## Elastic constant C12, Poisson's ratio, elastic constant C33 and minimum optical phonon frequency in crystals of space group P-3m1

This table reports calculated elastic constant C12, Poisson's ratio, elastic constant C33 and minimum optical phonon frequency for 11 crystals of space group P-3m1. The calculations used PET-OMat-S in UPET.

| crystal | C12 (GPa) | Poisson's ratio | C33 (GPa) | min. optical phonon at Γ (cm⁻¹) |
|---|---|---|---|---|
| RuMoN2 | 253 | 0.33 | 585.78 | -227.2 |
| Ni3Au5Sn8 | 70 | 0.35 | 150.54 | 26.9 |
| Fe5CoSe6 | 83 | 0.41 | 110.83 | 34.8 |
| MgPb2Se2S | 31 | 0.28 | 83.39 | 43.7 |
| Al6Co3Ni2Ag | 103 | 0.33 | 245.95 | 76.4 |
| HfNb2CN2 | 129 | 0.27 | 356.88 | 84.6 |
| MnCrBi2 | 49 | 0.29 | 70.72 | 85.2 |
| TiNb2CN2 | 164 | 0.28 | 407.16 | 110.6 |
| HfCrN2 | 95 | 0.27 | 474.17 | 143.8 |
| CrNiAs2 | 74 | 0.30 | 178.61 | 158.3 |
| TiMnP2 | 60 | 0.23 | 268.21 | 220.3 |

Fe5CoSe6 has the highest Poisson's ratio in the table (0.41), and TiMnP2 the lowest Poisson's ratio (0.23). Across the table, minimum optical phonon frequency and Poisson's ratio tend to run in opposite directions: crystals with a higher minimum optical phonon frequency mostly have a lower Poisson's ratio. CrNiAs2 and HfNb2CN2 run counter to this trend. The minimum optical phonon frequency is 158.3 cm⁻¹ for CrNiAs2 and 84.6 cm⁻¹ for HfNb2CN2, whereas the Poisson's ratio is 0.30 and 0.27, so that the Poisson's ratio of CrNiAs2 is higher despite its higher minimum optical phonon frequency.

Negative entries among the tabulated phonon frequencies correspond to imaginary frequencies. They mark structures that are not stable in the form considered.